Point defects in crystals that contain cadmium: outward shift of the neighbours, maximum shift of a host atom, defect formation energy and maximum gap near the Fermi level

This table gives calculated outward shift of the neighbours, maximum shift of a host atom, defect formation energy and maximum gap near the Fermi level for 7 point defects in crystals that contain cadmium. The calculations used PBEsol and were run in Quantum ESPRESSO 7.5.

| crystal | crystal structure | defect | mean outward shift of neighbours (Å) | max. shift of a host atom (Å) | defect formation energy (eV) | max. gap near the Fermi level (eV) |
|---|---|---|---|---|---|---|
| Cd2HgS3 | I-4m2 | Hg vacancy, +1% biaxial strain in the (001) plane, cell of 29 atoms | -0.15 | 0.2 | 2.909 | 0.66 |
| Cd4Se3S | P-43m | Se vacancy, cell of 31 atoms | -0.48 | 0.5 | 2.805 | 1.44 |
| Cd2TeSe | R3m | Cd vacancy (next to 3 Se and 1 Te), cell of 27 atoms | -0.15 | 0.3 | 2.688 | 0.61 |
| Cd5Te4Se | R3m | Te vacancy (site 3 of 4), cell of 29 atoms | -0.42 | 0.9 | 2.493 | 0.48 |
| Cd2HgTe3 | I-4m2 | Te vacancy (next to 2 Cd and 2 Hg), cell of 29 atoms | -0.13 | 1.0 | 1.817 | 0.52 |
| MnCdS2 | R3m | Mn vacancy, cell of 27 atoms | 0.15 | 0.3 | 1.421 | 0.28 |
| Cd5HgS6 | P3m1 | Hg-on-Cd antisite (site 3 of 5), cell of 36 atoms | 0.02 | 0.0 | 0.918 | 0.49 |

Crystals with a larger maximum gap near the Fermi level tend to have a higher defect formation energy as well. The tendency does not hold for the Se vacancy in Cd4Se3S and the Hg vacancy in Cd2HgS3. With 1.44 eV, the Se vacancy in Cd4Se3S has a larger maximum gap near the Fermi level than the Hg vacancy in Cd2HgS3 (0.66 eV), while its defect formation energy, 2.805 eV, is lower than that of the Hg vacancy in Cd2HgS3 (2.909 eV). Crystals that contain selenium (3 of them) average 0.84 eV in maximum gap near the Fermi level, against 0.49 eV for the remainder.

Each defect is neutral, and any atom that is added or removed comes from or goes to the pure element.